# Summary: volume per atom and formation energy of crystals that contain copper

I calculated the volume per atom and formation energy of 8 crystals that contain copper with PET-OMAD-S, using UPET, and the values are collected below.

```
crystal	structure	volume per atom (Å³)	formation energy (eV/atom)
SrCu2Sb2	P4/nmm	21.74	-0.45
InCu2	P-3m1	15.23	0.21
AlCuTe2	I-42d	26.98	-0.28
Cu2Ir	P-3m1	12.51	0.07
ZrZnCu2Se4	I-4	22.48	-0.59
InCuGe	half-Heusler	19.52	0.24
Y3ScCu4	Im-3m	19.20	-0.22
CuSe2	Pnnm	18.81	-0.11
```

Most crystals with a larger volume per atom have a lower formation energy. InCuGe and Cu2Ir go against this. InCuGe has the larger volume per atom of the two (19.52 Å³ against 12.51 Å³), but its formation energy of 0.24 eV/atom is higher than the 0.07 eV/atom of Cu2Ir.